## Crystals of space group Imm2: volume per atom and density

For 8 crystals of space group Imm2, volume per atom and density were computed. The method was PET-OMat-S, and the program was UPET 0.3.1. The table shows the results. No calculation is needed for the mean atomic mass. The formula gives it.

```
crystal       mean atomic mass (u)  volume per atom (Å³)  density (g/cm³)
MgCd2Te3                     105.3                 35.71             4.90
Ba2Si3Ge                      71.9                 26.51             4.51
GaIn2AsP2                     72.7                 25.53             4.73
Si7GeSn2                      50.7                 23.44             3.59
AlGa2Sb2N                     70.7                 22.32             5.26
ReMoTe2S2                    100.2                 22.20             7.50
Y2Sc2GaIn2N7                  47.5                 12.73             6.20
TiTaWC3                       74.8                 10.64            11.67
```

MgCd2Te3 has the largest volume per atom in the table, 35.71 Å³. The smallest volume per atom belongs to TiTaWC3, with 10.64 Å³. Where the volume per atom is larger, the density is mostly lower. MgCd2Te3 does not follow this. Its volume per atom is larger than that of Si7GeSn2, 35.71 Å³ against 23.44 Å³. Yet its density is higher: 4.90 g/cm³ against 3.59 g/cm³. Mean atomic mass: 105.3 u for MgCd2Te3, 50.7 u for Si7GeSn2. This difference outweighs the larger volume per atom of MgCd2Te3. So MgCd2Te3 is denser. Density is mean atomic mass over volume per atom.